Mean nearest-neighbour distance and surface energy across films with (111) faces that contain nickel

For 13 films with (111) faces that contain nickel, the table gives the mean nearest-neighbour distance and surface energy as calculated with PET-OMat-S in UPET.

| crystal | crystal structure | film | mean nearest-neighbour distance (Å) | surface energy (J/m²) |
|---|---|---|---|---|
| NiAs2(111) | fluorite | 10.2 Å | 2.498 | 0.5 |
| InNi3(111) | Cu3Au type | 4.3 Å | 2.490 | 1.3 |
| Ni3Si(111) | Cu3Au type | 4.0 Å | 2.429 | 1.8 |
| NiW3(111) | Cu3Au type | 8.9 Å | 2.697 | 2.7 |
| Ti2Ni(111) | antifluorite | 6.7 Å | 2.490 | 1.3 |
| NiAg3(111) | Cu3Au type | 6.9 Å | 2.755 | 0.9 |
| NiCu3(111) | Cu3Au type | 6.1 Å | 2.507 | 1.6 |
| Ni(111) | fcc | 4.1 Å | 2.424 | 2.0 |
| Ni3Cu(111) | Cu3Au type | 6.0 Å | 2.467 | 1.9 |
| Ni3Pt(111) | Cu3Au type | 8.3 Å | 2.540 | 1.8 |
| Fe3Ni(111) | Cu3Au type | 6.0 Å | 2.446 | 2.2 |
| MnNi3(111) | Cu3Au type | 8.2 Å | 2.487 | 2.1 |
| NiCu2(111) | fluorite | 12.7 Å | 2.333 | 1.2 |

NiW3(111) has the highest surface energy in the table (2.7 J/m²), and NiAs2(111) has the lowest surface energy (0.5 J/m²). No consistent trend links the mean nearest-neighbour distance to the surface energy among the crystals listed. Although the mean nearest-neighbour distance of NiAs2(111) (2.498 Å) is close to that of MnNi3(111) (2.487 Å), the two differ clearly in surface energy, with 0.5 J/m² and 2.1 J/m².